For 13 crystals that contain bismuth, the volume per atom and formation energy were calculated with PBEsol, using VASP. The values are collected below.

| crystal | structure | volume per atom (Å³) | formation energy (eV/atom) |
|---|---|---|---|
| Ag2AuBi2 | Cmce | 22.553 | 0.0690 |
| Al2Ga3Bi2N3 | R3m | 17.228 | -0.2094 |
| Ag3Bi | Cu3Au type | 19.666 | 0.0663 |
| YPtBi | P4_2/mmc | 25.398 | -0.7183 |
| InCu2Au2Bi | I4mm | 18.513 | -0.0564 |
| Ga3InBiAs3 | Amm2 | 26.149 | -0.1628 |
| AlHgBiTe4 | I-4 | 34.243 | -0.1665 |
| Au3Bi2Sb | P3m1 | 26.853 | 0.2421 |
| CoBiO3 | P4mm | 11.186 | -1.1017 |
| GaBiN2 | P4/mmm | 13.565 | 0.5540 |
| CsBiTe2 | R-3m | 39.732 | -0.6113 |
| ScBiO3 | Pnma | 12.940 | -2.4598 |
| In2Bi | P6_3/mmc | 27.835 | -0.0025 |

Knowing the formation energy of a crystal in this set says little about its volume per atom. No crystal here has a formation energy above that of GaBiN2, which is 0.5540 eV/atom, and none has one below that of ScBiO3, which is -2.4598 eV/atom.